In a series of unnamed-code calculations with PBE, the volume per atom and density were determined for 15 crystals of the Cu3Au type that contain silicon, and the table summarizes the outcome. Unlike the other columns, the mean atomic mass was not calculated but derived from the formula of each crystal.

```
crystal  volume per atom (Å³)  mean atomic mass (u)  density (g/cm³)
Si3Sb                   18.64                  51.5             4.59
Mo3Si                   15.00                  79.0             8.74
NiSi3                   13.12                  35.7             4.52
CuSi3                   14.02                  37.0             4.38
ZrSi3                   15.88                  43.9             4.59
Zr3Si                   19.99                  75.4             6.27
TaSi3                   14.73                  66.3             7.47
CoSi3                   12.53                  35.8             4.74
GdSi3                   18.06                  60.4             5.55
GaSi3                   15.69                  38.5             4.07
MnSi3                   13.55                  34.8             4.26
Eu3Si                   28.31                 121.0             7.10
Si3B                    12.26                  23.8             3.22
SiAs3                   18.55                  63.2             5.66
Si3P                    14.67                  28.8             3.26
```

Of all the crystals listed, Eu3Si shows the largest volume per atom (28.31 Å³) and Si3B the smallest (12.26 Å³). Crystals with a higher mean atomic mass tend to have a larger volume per atom as well, although the trend is not strict. One pair that departs from this trend is Mo3Si and Si3Sb. Although the mean atomic mass of Mo3Si is higher (79.0 u compared with 51.5 u), its volume per atom of 15.00 Å³ is smaller than the 18.64 Å³ found for Si3Sb.